**Point defects in crystals that contain tellurium with their computed defect formation energy and outward shift of the neighbours**

We calculated the defect formation energy and outward shift of the neighbours for 17 point defects in crystals that contain tellurium using SevenNet-l3i5+D3(BJ) in SevenNet, and the results are gathered in the table.

```
crystal      crystal structure                                                defect  defect formation energy (eV)  mean outward shift of neighbours (Å)
Ga2TeSe                 P6_3mc                   Se-on-Te antisite, cell of 32 atoms                          -0.6                                  -0.1
BiSb3Te3S3                  Cm     Bi-on-Te antisite (5-fold site), cell of 30 atoms                           0.4                                   0.0
Sb2Te2Se                   P-1  Sb vacancy (next to 2 Se and 4 Te), cell of 29 atoms                           1.0                                   0.0
BiSb3Te4Se2                R3m            Sb vacancy (site 3 of 3), cell of 29 atoms                           1.2                                   0.0
BiSb3Te3Se3                R3m            Te vacancy (site 3 of 3), cell of 29 atoms                           1.2                                   0.0
ZnCd2TeSe2                  Cm            Cd vacancy (site 4 of 4), cell of 35 atoms                           1.8                                  -0.3
GaIn3TeSe3                P3m1            Se vacancy (site 1 of 3), cell of 31 atoms                           1.9                                  -0.3
WMoTeS3                   P3m1                           W vacancy, cell of 23 atoms                           2.2                                  -0.1
W3MoTe4S4                 P3m1       S-on-W antisite (site 2 of 3), cell of 36 atoms                           2.4                                   0.1
Mo2TeSeS2                 P3m1                          Se vacancy, cell of 23 atoms                           2.4                                   0.1
MgZn6Te2Se5                R3m           Te vacancy (next to 4 Zn), cell of 41 atoms                           2.7                                  -0.6
CdTe                  wurtzite                   Cd-on-Te antisite, cell of 36 atoms                           2.8                                   0.1
WMoTeSe3                  P3m1            Se vacancy (site 6 of 6), cell of 35 atoms                           3.0                                   0.0
Mo2TeS3                   P3m1             S vacancy (site 3 of 3), cell of 23 atoms                           3.2                                   0.2
Zn2TeSe                    R3m                          Se vacancy, cell of 27 atoms                           3.3                                  -0.1
Zn6Te3Se2S                  Pm            Se vacancy (site 1 of 2), cell of 23 atoms                           3.5                                  -0.1
Zn6TeSe4S                 P3m1            Se vacancy (site 3 of 4), cell of 35 atoms                           3.8                                  -0.4
```

There is no clear trend linking the outward shift of the neighbours to the defect formation energy in this set. The 4 crystals that contain antimony have a mean defect formation energy of 0.9 eV. The others average 2.5 eV. The highest defect formation energy in the table belongs to the Se vacancy in Zn6TeSe4S, at 3.8 eV. At the other end, the Se-on-Te antisite in Ga2TeSe has the lowest defect formation energy, at -0.6 eV.